### Calculated formation energy and density of states near the Fermi level of crystals of space group Fd-3m

This section treats 9 crystals of space group Fd-3m. The table gives their formation energy and density of states near the Fermi level, each computed with PBE in VASP 6.6.1.

```json
[
  {"crystal": "NaTl", "formation energy (eV/atom)": -0.115, "DOS within 0.2 eV of the Fermi level (states/eV per atom)": 0.416},
  {"crystal": "LiCd", "formation energy (eV/atom)": -0.262, "DOS within 0.2 eV of the Fermi level (states/eV per atom)": 0.341},
  {"crystal": "NaAg", "formation energy (eV/atom)": -0.025, "DOS within 0.2 eV of the Fermi level (states/eV per atom)": 0.301},
  {"crystal": "CsSbP2", "formation energy (eV/atom)": 0.421, "DOS within 0.2 eV of the Fermi level (states/eV per atom)": 0.962},
  {"crystal": "KSbP2", "formation energy (eV/atom)": 0.572, "DOS within 0.2 eV of the Fermi level (states/eV per atom)": 0.969},
  {"crystal": "NaAu", "formation energy (eV/atom)": -0.296, "DOS within 0.2 eV of the Fermi level (states/eV per atom)": 0.320},
  {"crystal": "NaSb", "formation energy (eV/atom)": -0.146, "DOS within 0.2 eV of the Fermi level (states/eV per atom)": 0.576},
  {"crystal": "LiPb", "formation energy (eV/atom)": -0.156, "DOS within 0.2 eV of the Fermi level (states/eV per atom)": 0.419},
  {"crystal": "LiIn", "formation energy (eV/atom)": -0.273, "DOS within 0.2 eV of the Fermi level (states/eV per atom)": 0.218}
]
```

- For the formation energy, KSbP2 marks the upper end of the table at 0.572 eV/atom, and NaAu marks the lower end at -0.296 eV/atom.
- Crystals with a higher formation energy mostly have a higher density of states near the Fermi level as well.
- Compare NaAg with LiPb. The formation energy of NaAg is higher (-0.025 eV/atom against -0.156 eV/atom), while its density of states near the Fermi level is lower (0.301 states/eV per atom against 0.419 states/eV per atom).
- A mean formation energy of 0.282 eV/atom characterizes the 3 crystals that contain antimony, compared with -0.188 eV/atom for the others.